The table lists Young's modulus, elastic constant C11, Debye temperature and elastic constant C12 for 9 crystals of two elements, calculated with r2SCAN+rVV10 in VASP.

| crystal | structure | Young's modulus (GPa) | C11 (GPa) | elastic Debye temperature (K) | C12 (GPa) |
|---|---|---|---|---|---|
| InAs | Pa-3 | 79.7 | 100.0 | 254 | 38.79 |
| Al2Ru | antifluorite | 121.8 | 199.6 | 386 | 107.69 |
| Ag3Pd | P-6m2 | 110.7 | 197.8 | 255 | 112.39 |
| HgTe | wurtzite | 34.4 | 59.8 | 130 | 37.04 |
| YBi | rock salt | 92.6 | 146.0 | 227 | 17.82 |
| HfO2 | fluorite | 328.6 | 615.8 | 512 | 116.16 |
| PdBi2 | I4/mmm | 45.2 | 96.5 | 136 | 59.79 |
| YSb | rock salt | 101.1 | 158.2 | 280 | 18.88 |
| CdPt3 | Cu3Au type | 167.2 | 273.1 | 244 | 195.01 |

Across the table, Debye temperatures and elastic constants C11 mostly rise together. Exceptions exist, among them YSb and CdPt3. The Debye temperature of YSb is higher (280 K versus 244 K), while its elastic constant C11 is lower (158.2 GPa versus 273.1 GPa). The highest Debye temperature belongs to HfO2 (512 K), the lowest to HgTe (130 K).